## Calculated mean nearest-neighbour distance, density and formation energy of crystals of space group P2_1/c

This table gives mean nearest-neighbour distance, density and formation energy for 12 crystals of space group P2_1/c. They were computed in the unnamed code at the r2SCAN+rVV10 level. Mean atomic masses come from the formulas, not from the calculations.

```
crystal    mean nearest-neighbour distance (Å)  mean atomic mass (u)  density (g/cm³)  formation energy (eV/atom)
FeAsSe                                  2.3252                    70            7.477                       -0.24
ZnPb2H6                                 1.8168                    54            6.181                        0.33
HgP4                                    2.2426                    65            5.073                        0.02
ScAl2InO6                               1.8341                    31            4.766                       -2.93
PbHCl2                                  1.9806                    70            4.508                       -0.70
MgSiO3                                  1.6905                    20            3.245                       -3.12
SnHCl2                                  2.0224                    48            3.218                       -0.68
ZnGe2H6                                 1.6335                    24            3.038                        0.17
HCCl2                                   1.4340                    21            2.058                       -0.35
ZnH6C2                                  1.1867                    11            1.915                       -0.07
SiHCl2                                  1.7629                    25            1.837                       -0.91
MgH6C2                                  1.2176                     6            1.200                       -0.15
```

- The mean nearest-neighbour distance is largest for FeAsSe (2.3252 Å) and smallest for ZnH6C2 (1.1867 Å).
- Where the mean nearest-neighbour distance is larger, the mean atomic mass is mostly higher too.
- Compare HgP4 and PbHCl2: the mean nearest-neighbour distance is 2.2426 Å for HgP4 and 1.9806 Å for PbHCl2, while the mean atomic mass is 65 u and 70 u. So the crystal with the larger mean nearest-neighbour distance here has the lower mean atomic mass.